Calculated values of minimum direct gap and ionisation energy for films that contain gallium

We calculate the minimum direct gap and ionisation energy of 11 films that contain gallium with PBE in VASP, and the table below gives the results.

| crystal | crystal structure | film | minimum direct gap (eV) | ionisation energy (eV) |
|---|---|---|---|---|
| Ga2InAs3(11-20) | P3m1 | 8.4 Å | 1.0 | 4.945 |
| K3GaP2(110) | C2/c | 21.8 Å | 1.2 | 3.486 |
| LiGaTe2(11-20) | – | 11 Å, Te at the surface | 0.7 | 5.198 |
| GaAlN2(11-20) | P3m1 | 4.8 Å | 1.5 | 5.442 |
| GaIn4P5(11-20) | R3m | 4.2 Å | 1.9 | 5.458 |
| GaAs(11-20) | wurtzite | 4.1 Å | 1.8 | 5.476 |
| CsGaS2(001) | C2/c | 8.3 Å | 2.6 | 5.230 |
| Al2Ga3As4P(11-20) | R3m | 8.1 Å | 1.5 | 5.198 |
| GaIn4Sb5(11-20) | R3m | 7.0 Å | 0.6 | 4.610 |
| AlGaInBSb4(010) | Cm | 8.5 Å | 1.0 | 4.785 |
| Al2GaInN4(100) | I-4 | 9.2 Å | 0.6 | 4.754 |

Of all entries, GaAs(11-20) shows the highest ionisation energy (5.476 eV) and K3GaP2(110) the lowest ionisation energy (3.486 eV). We see ionisation energy and minimum direct gap move together in most rows: a crystal with a higher ionisation energy usually has a larger minimum direct gap. The tendency does not hold for LiGaTe2(11-20) and K3GaP2(110). Although LiGaTe2(11-20) has the higher ionisation energy of the two, 5.198 eV against 3.486 eV, its minimum direct gap of 0.7 eV is smaller than the 1.2 eV of K3GaP2(110). The comparison of GaAs(11-20) with CsGaS2(001) gives a further exception. Although GaAs(11-20) has the higher ionisation energy, with 5.476 eV against 5.230 eV, its minimum direct gap (1.8 eV) is smaller than the value for CsGaS2(001) (2.6 eV).